This table shows the substitution energy, distance to the site's neighbours and change in volume per atom of 18 point defects in crystals that contain germanium. None of the values is measured: all were calculated in UPET with PET-OMAD-S.

| crystal | crystal structure | defect | substitution energy (eV) | mean distance to neighbours (Å) | change in volume (%) |
|---|---|---|---|---|---|
| Ge4Te2SeS | Pm | Bi-doped, cell of 32 atoms | 1.1 | 2.943 | 1.4 |
| Co4SiGe3 | R3 | Sb-doped, cell of 32 atoms | 2.0 | 2.691 | 2.7 |
| Si3Ge2 | R-3m | Bi-doped, cell of 30 atoms | 1.4 | 2.675 | 2.6 |
| Ta5Ge3 | I4/mcm | Ga-doped, cell of 32 atoms | 0.2 | 2.634 | 0.0 |
| SiGe | Pmma | In-doped, cell of 32 atoms | 0.7 | 2.544 | 1.9 |
| Ba3Al3SiGe2 | R32 | As-doped, cell of 36 atoms | -0.7 | 2.539 | -0.1 |
| SiGe2 | P3m1 | As-doped, cell of 36 atoms | 0.5 | 2.502 | 0.8 |
| Si2GeSn | P-4m2 | As-doped, cell of 32 atoms | 0.4 | 2.469 | 0.3 |
| SiGe4 | R-3m | Al-doped, cell of 70 atoms | 0.1 | 2.454 | 0.3 |
| Si3Ge | Amm2 | As-doped, +0.75% biaxial strain in the (11-20) plane, cell of 32 atoms | 0.3 | 2.445 | 0.0 |
| Si7Ge3 | R3m | As-doped, cell of 30 atoms | 0.4 | 2.443 | 0.5 |
| Si5Ge3C2 | R3m | Al-doped, cell of 30 atoms | 0.4 | 2.372 | -0.1 |
| Si4Ge | Cm | P-doped, cell of 30 atoms | 0.2 | 2.353 | -0.4 |
| Si4Ge3 | Imm2 | P-doped, cell of 28 atoms | 0.3 | 2.343 | -0.5 |
| Si9Ge | R3m | P-doped, cell of 30 atoms | 0.2 | 2.336 | -0.5 |
| Si6GeC5 | Pmm2 | In-doped, cell of 48 atoms | 2.1 | 2.182 | 1.9 |
| Si4GeC3 | Amm2 | P-doped, cell of 32 atoms | -1.5 | 2.171 | -1.1 |
| Ge3Sn3N8 | Pm | Al-doped, cell of 28 atoms | -2.5 | 1.859 | -2.2 |

The distance to the site's neighbours ranges from 1.859 Å for Al-doped Ge3Sn3N8 to 2.943 Å for Bi-doped Ge4Te2SeS. Crystals with a larger change in volume per atom tend to have a larger distance to the site's neighbours as well. An exception is In-doped Si6GeC5. Its change in volume per atom (1.9 %) is larger than that of As-doped Ba3Al3SiGe2 (-0.1 %), while its distance to the site's neighbours (2.182 Å) is smaller than that of As-doped Ba3Al3SiGe2 (2.539 Å). If we take the 3 crystals that contain carbon, their mean distance to the site's neighbours is 2.242 Å. For the remaining crystals it is 2.482 Å. The defects are neutral, and their energies refer to atoms exchanged with the pure elements.